Calculated maximum zone-centre phonon frequency without LO shift, Fermi velocity and volume per atom of crystals of three elements

The table lists maximum zone-centre phonon frequency without LO shift, Fermi velocity and volume per atom for 6 crystals of three elements, calculated with PBEsol in VASP.

```json
[
  {"crystal": "Al2CdCu", "structure": "P-3m1", "max. phonon at Γ, no LO shift (cm⁻¹)": 284.8, "mean Fermi velocity (×10⁵ m/s)": 10.1, "volume per atom (Å³)": 18.1},
  {"crystal": "InAgSn", "structure": "half-Heusler", "max. phonon at Γ, no LO shift (cm⁻¹)": 131.7, "mean Fermi velocity (×10⁵ m/s)": 9.7, "volume per atom (Å³)": 25.4},
  {"crystal": "GaInTe2", "structure": "R-3m", "max. phonon at Γ, no LO shift (cm⁻¹)": 138.3, "mean Fermi velocity (×10⁵ m/s)": 9.4, "volume per atom (Å³)": 26.8},
  {"crystal": "LiMgH2", "structure": "P4/mmm", "max. phonon at Γ, no LO shift (cm⁻¹)": 1470.4, "mean Fermi velocity (×10⁵ m/s)": 6.5, "volume per atom (Å³)": 11.8},
  {"crystal": "TaZn2Ru", "structure": "Heusler", "max. phonon at Γ, no LO shift (cm⁻¹)": 244.8, "mean Fermi velocity (×10⁵ m/s)": 5.2, "volume per atom (Å³)": 14.1},
  {"crystal": "Co2CuMo", "structure": "P4/mmm", "max. phonon at Γ, no LO shift (cm⁻¹)": 267.7, "mean Fermi velocity (×10⁵ m/s)": 2.6, "volume per atom (Å³)": 11.5}
]
```

The volume per atom is largest for GaInTe2, at 26.8 Å³, and smallest for Co2CuMo, at 11.5 Å³. By and large, the crystals with the higher Fermi velocity are also those with the larger volume per atom. Compare Al2CdCu with GaInTe2. With 10.1 ×10⁵ m/s, Al2CdCu has the higher Fermi velocity (against 9.4 ×10⁵ m/s), yet its volume per atom of 18.1 Å³ is smaller than the 26.8 Å³ of GaInTe2.